Crystals of space group Cm: band gap, volume per atom and density

Below you will find 9 crystals of space group Cm, together with their band gap, volume per atom and density. These numbers were calculated using VASP and r2SCAN. The mean atomic mass in the table is not a result of the calculations. It follows directly from the chemical formula.

```
crystal	band gap (eV)	mean atomic mass (u)	volume per atom (Å³)	density (g/cm³)
Si5Ge4PbC2	0.0	55	18.60	4.926
Zn2Cd3Se2S3	1.5	72	24.15	4.966
Al2GaInP4	1.8	45	21.62	3.479
PtW2Si3	0.0	108	14.26	12.555
Al5GaAs5P	1.7	51	22.43	3.765
AlGa2B3N6	3.6	24	8.49	4.613
TaW3Si7Ge	0.0	83	13.88	9.983
Ta3NbAsP3	0.0	100	16.20	10.297
Y3Sc4N7	0.5	39	12.87	5.019
```

Compare Si5Ge4PbC2 with Zn2Cd3Se2S3. Their density is almost identical, at 4.926 g/cm³ and 4.966 g/cm³, yet the band gap is 0.0 eV for Si5Ge4PbC2 and 1.5 eV for Zn2Cd3Se2S3. There is a tendency here: the higher the density, the smaller the band gap. It does not hold for every pair. Compared with Si5Ge4PbC2, Y3Sc4N7 has the higher density (5.019 g/cm³ against 4.926 g/cm³), yet its band gap of 0.5 eV is larger than the 0.0 eV of Si5Ge4PbC2. If we pick out the 3 crystals that contain gallium, their average band gap is 2.4 eV. For the others, it is 0.3 eV.